Calculation results for crystals that contain molybdenum, densities of states near the Fermi level

SIESTA was used with LDA to calculate the densities of states near the Fermi level of 14 crystals that contain molybdenum. The table gives the results. Relaxation of the structures was done first, with PBEsol. The column of mean atomic mass is not output of the calculations. It is taken from the formula.

| crystal | DOS within 0.2 eV of the Fermi level (states/eV per atom) | mean atomic mass (u) |
|---|---|---|
| W3Mo2 (Fmmm) | 0.52 | 148.7 |
| W3Mo5 (C2/m) | 0.53 | 128.9 |
| AlIrMo2 (P4/mmm) | 0.72 | 102.8 |
| Nb7Mo (I4/mmm) | 1.26 | 93.3 |
| Ta3MoO6 (R3) | 0.54 | 73.5 |
| W2MoSi6 (C2/m) | 0.09 | 70.2 |
| HfRuMoN3 (I4mm) | 0.76 | 69.6 |
| MoSiGe (I4mm) | 0.13 | 65.6 |
| ZrHfMo2C4 (C2/m) | 0.33 | 63.7 |
| Ti2Mo2CN (I-4m2) | 0.80 | 52.3 |
| Sr2MoO4 (I4/mmm) | 0.36 | 47.9 |
| VMoN2 (P4/mmm) | 0.80 | 43.7 |
| TiMoN2 (P-6m2) | 0.35 | 43.0 |
| V3Al2MoN2 (P3m1) | 0.70 | 41.3 |

The density of states near the Fermi level ranges from 0.09 states/eV per atom for W2MoSi6 to 1.26 states/eV per atom for Nb7Mo. The table shows no clear relation between the density of states near the Fermi level and the mean atomic mass. With 0.53 states/eV per atom and 0.54 states/eV per atom, the density of states near the Fermi level of W3Mo5 and Ta3MoO6 is nearly the same. The mean atomic mass of W3Mo5 is 128.9 u, that of Ta3MoO6 is 73.5 u.